Crystals of space group Fmm2 and their calculated volume per atom and shear modulus

The table lists the volume per atom and shear modulus of 13 crystals of space group Fmm2, as calculated with MACE-MPA-0 in MACE 0.3.16. Unlike the other columns, the mean atomic mass is not calculated but taken from the formula.

| crystal | volume per atom (Å³) | mean atomic mass (u) | shear modulus (GPa) |
|---|---|---|---|
| W3Si5Ge | 13.773 | 85.0 | 188.6 |
| Ta2W2CN3 | 10.418 | 98.0 | 132.4 |
| Ta3MoSi2 | 15.512 | 115.8 | 109.0 |
| NbWMo3 | 16.201 | 112.9 | 107.3 |
| Ti3TaZn2Si2 | 14.970 | 63.9 | 60.7 |
| Si2GeSn2C3 | 15.693 | 50.3 | 47.0 |
| NiAu2Pd2Pt3 | 15.723 | 156.3 | 46.0 |
| Si2GePb2C3 | 16.595 | 72.4 | 34.7 |
| BaCuGe3 | 22.043 | 83.8 | 23.6 |
| Si3Sn | 25.208 | 50.7 | 20.1 |
| Mg2Zn2TeSe2S | 25.951 | 62.1 | 19.4 |
| Si2Ge3Pb2C | 22.714 | 87.6 | 12.9 |
| Na4Mg2Se3S | 28.111 | 41.0 | 11.8 |

Among these crystals, the shear modulus of W3Si5Ge is the highest, at 188.6 GPa. That of Na4Mg2Se3S is the lowest, at 11.8 GPa. The table shows a tendency for the shear modulus to be lower in crystals whose volume per atom is larger.

An exception is found in NbWMo3 and Si2GeSn2C3: although the volume per atom of NbWMo3 is larger (16.201 Å³ against 15.693 Å³), its shear modulus is higher than that of Si2GeSn2C3 (107.3 GPa against 47.0 GPa). The 3 crystals that contain tungsten have a mean shear modulus of 142.8 GPa, while the others have a mean of 38.5 GPa.